Calculated net spin moment per atom, density, elastic constant C11 and band gap of crystals of four elements

All values in the table were calculated with PBE using the unnamed plane-wave code. They cover the net spin moment per atom, density, elastic constant C11 and band gap of 6 crystals of four elements. PBE usually gives volumes slightly larger than measured, and so densities slightly too low.

```
crystal	structure	net moment per atom (μB)	density (g/cm³)	C11 (GPa)	band gap (eV)
Cs2CdMoF6	Fm-3m	0.20	3.91	21	0.000
Cs2TlMoF6	Fm-3m	0.30	5.17	59	1.796
Ba2MnHgS4	P4/mmm	0.53	4.54	58	0.000
La2AlFeO6	R-3	0.50	6.41	253	0.681
Ba2TiTaO6	P4/mmm	0.02	7.34	320	0.000
GdCdHgPt	F-43m	1.79	12.66	98	0.000
```

In the table, Cs2CdMoF6 has the lowest elastic constant C11, 21 GPa, and Ba2TiTaO6 the highest, 320 GPa. A higher elastic constant C11 mostly goes with a higher density. Compare La2AlFeO6 and GdCdHgPt: elastic constant C11 253 GPa and 98 GPa, density 6.41 g/cm³ and 12.66 g/cm³. Despite the higher elastic constant C11, La2AlFeO6 has the lower density.